# Crystals that contain oxygen, with calculated Poisson's ratio, bulk modulus, transverse speed of sound and longitudinal speed of sound

The following values of Poisson's ratio, bulk modulus, transverse speed of sound and longitudinal speed of sound were obtained by calculation for 13 crystals that contain oxygen. All calculations used SevenNet-0 as implemented in SevenNet 0.13.0.

<table>
<tr><th>crystal</th><th>structure</th><th>Poisson's ratio</th><th>bulk modulus (GPa)</th><th>transverse speed of sound (km/s)</th><th>longitudinal speed of sound (km/s)</th></tr>
<tr><td>HfNbO4</td><td>I4_1/amd</td><td>0.3489</td><td>219</td><td>2.930</td><td>6.1</td></tr>
<tr><td>Zn3O4</td><td>Fd-3m</td><td>0.4067</td><td>147</td><td>2.307</td><td>5.8</td></tr>
<tr><td>LiScBi2O7</td><td>C2</td><td>0.3285</td><td>74</td><td>2.141</td><td>4.2</td></tr>
<tr><td>MgGeO3</td><td>C2/m</td><td>0.2638</td><td>114</td><td>3.864</td><td>6.8</td></tr>
<tr><td>Sr2Pt3O8</td><td>R-3m</td><td>0.3609</td><td>123</td><td>2.208</td><td>4.7</td></tr>
<tr><td>Mg4ZnO5</td><td>R-3m</td><td>0.2609</td><td>142</td><td>4.421</td><td>7.8</td></tr>
<tr><td>BaSbO3</td><td>R-3</td><td>0.3287</td><td>128</td><td>2.763</td><td>5.5</td></tr>
<tr><td>Zn3HgO4</td><td>P3m1</td><td>0.3967</td><td>114</td><td>1.906</td><td>4.6</td></tr>
<tr><td>AlIn2Cu3O6</td><td>C2/m</td><td>0.3763</td><td>136</td><td>2.507</td><td>5.6</td></tr>
<tr><td>ThHf2O6</td><td>P-31m</td><td>0.3297</td><td>165</td><td>2.669</td><td>5.3</td></tr>
<tr><td>SrCaTa2O6</td><td>Amm2</td><td>0.3215</td><td>129</td><td>2.601</td><td>5.1</td></tr>
<tr><td>HfSiGeSnO8</td><td>P2</td><td>0.3120</td><td>211</td><td>3.615</td><td>6.9</td></tr>
<tr><td>MgZnCd4O6</td><td>Cm</td><td>0.3874</td><td>102</td><td>2.058</td><td>4.8</td></tr>
</table>

A higher bulk modulus mostly goes together with a higher longitudinal speed of sound in this table. One departure from this concerns ThHf2O6 and MgGeO3. Although the bulk modulus of ThHf2O6 is higher, at 165 GPa against 114 GPa, its longitudinal speed of sound is lower, at 5.3 km/s against 6.8 km/s. HfNbO4 and Mg4ZnO5 form a further pair that does not follow the tendency. For HfNbO4 the bulk modulus is 219 GPa and for Mg4ZnO5 it is 142 GPa, so the bulk modulus of HfNbO4 is higher. The longitudinal speed of sound of HfNbO4, 6.1 km/s, is still lower than that of Mg4ZnO5, 7.8 km/s. Of all entries, HfNbO4 has the highest bulk modulus (219 GPa) and LiScBi2O7 the lowest (74 GPa). The mean bulk modulus is 198 GPa among the 3 crystals that contain hafnium and 121 GPa among the remainder.